## Calculated densities of states near the Fermi level of crystals that contain copper

The values below are calculated, not measured. They give the densities of states near the Fermi level of 8 crystals that contain copper, from revPBE runs in Quantum ESPRESSO 7.5. We did not relax the structures again. They had been relaxed with PBE before. The mean atomic mass is not a calculated result. It follows from the formula.

```
crystal	structure	mean atomic mass (u)	DOS within 0.2 eV of the Fermi level (states/eV per atom)
CdCuO2	P4/mmm	51.99	0.59
CuSn4	I4/mmm	107.68	0.46
In2Ni3Cu3	R-3m	74.54	0.54
Ti2NiCuO6	R3	31.40	0.43
Ni3Cu3Sn2	R-3m	75.52	0.43
SrCu2O3	Cmmm	43.78	0.32
In4Cu	I4/mmm	104.57	0.40
CuHgTeS	P-4m2	105.95	0.55
```

The density of states near the Fermi level ranges from 0.32 states/eV per atom for SrCu2O3 to 0.59 states/eV per atom for CdCuO2. For these crystals, the mean atomic mass and the density of states near the Fermi level do not seem to be related. The mean atomic mass is almost equal for In4Cu (104.57 u) and CuHgTeS (105.95 u). The density of states near the Fermi level is not: 0.40 states/eV per atom for In4Cu, 0.55 states/eV per atom for CuHgTeS.